### Computed electron affinity and ionisation energy of films with (100) faces

Below are 16 films with (100) faces. Their electron affinity and ionisation energy come from PBE calculations carried out in SIESTA 5.4.2. The geometries come from an earlier relaxation with PBEsol.

| crystal | crystal structure | film | electron affinity (eV) | ionisation energy (eV) |
|---|---|---|---|---|
| PdF4(100) | I4_1md | 6.6 Å | 8.6 | 8.71 |
| SiGeO4(100) | Cmmm | 12.1 Å | 5.3 | 7.96 |
| ZrGeO4(100) | Cmmm | 13.1 Å | 6.5 | 7.55 |
| Ga2O3(100) | C2/m | 17.9 Å | 4.8 | 6.99 |
| AlGaO3(100) | C2/m | 17.5 Å | 3.6 | 6.82 |
| GaInO3(100) | C2/m | 6.4 Å | 4.7 | 6.68 |
| GeSnO4(100) | Pmn2_1 | 4.6 Å | 6.5 | 6.60 |
| YNbO4(100) | P2_1 | 5.1 Å | 3.8 | 6.55 |
| TaNbO5(100) | Pmn2_1 | 7.7 Å | 4.0 | 6.33 |
| AlGa2P3(100) | Imm2 | 3.9 Å | 3.6 | 5.62 |
| AlGa4N5(100) | I-4 | 10.6 Å | 5.5 | 5.59 |
| CdCu2GeSe4(100) | I-42m | 8.6 Å | 4.6 | 5.29 |
| MgZnHgTe3(100) | Imm2 | 11.2 Å | 3.6 | 5.13 |
| AlFeF5(100) | Immm | 7.2 Å | 4.4 | 4.54 |
| LiBeAs(100) | P4/nmm | 7.5 Å | 2.7 | 4.04 |
| Sr2MgB2S6(100) | C2/m | 9.7 Å | 2.4 | 4.02 |

The ionisation energy ranges from 4.02 eV for Sr2MgB2S6(100) to 8.71 eV for PdF4(100). Crystals with a higher ionisation energy mostly have a larger electron affinity as well. The tendency does not hold for AlGaO3(100) and AlGa4N5(100). Although AlGaO3(100) has the higher ionisation energy, 6.82 eV compared with 5.59 eV, its electron affinity of 3.6 eV is smaller than the 5.5 eV of AlGa4N5(100). A mean ionisation energy of 6.93 eV holds for the 8 crystals that contain oxygen, against 5.37 eV for the rest.